The following table gives the maximum shift of a host atom and outward shift of the neighbours of 8 point defects in crystals that contain aluminium. Every value in it was calculated with PBEsol in VASP.

| crystal | crystal structure | defect | max. shift of a host atom (Å) | mean outward shift of neighbours (Å) |
|---|---|---|---|---|
| AlGaIn2As4 | R3m | In vacancy (site 1 of 2), cell of 31 atoms | 0.388 | -0.339 |
| TaMnAl10 | P312 | Al vacancy (site 4 of 5), cell of 35 atoms | 0.183 | -0.014 |
| Al2RhRu | P4/mmm | Rh-on-Ru antisite, cell of 32 atoms | 0.015 | 0.014 |
| AlGa3O6 | R3 | Ga vacancy (site 3 of 3), cell of 39 atoms | 0.286 | 0.142 |
| GaAlP2 | Pm | Al-on-P antisite (site 4 of 6), cell of 24 atoms | 0.169 | 0.144 |
| GaAlN2 | P3m1 | Ga vacancy (site 2 of 2), cell of 31 atoms | 0.189 | 0.177 |
| AlIn5P6 | P-4m2 | In-on-P antisite (site 3 of 3), cell of 24 atoms | 0.249 | 0.194 |
| Al2GaSb3 | P3m1 | Sb-on-Al antisite (site 4 of 4), cell of 36 atoms | 0.317 | 0.256 |

In this set, the maximum shift of a host atom and the outward shift of the neighbours appear to vary independently of each other. Splitting the table into the 5 crystals that contain gallium and the rest, I find mean values of maximum shift of a host atom of 0.270 Å and 0.149 Å. Of the crystals in the table, the In vacancy in AlGaIn2As4 has the largest maximum shift of a host atom (0.388 Å) and the Rh-on-Ru antisite in Al2RhRu the smallest (0.015 Å).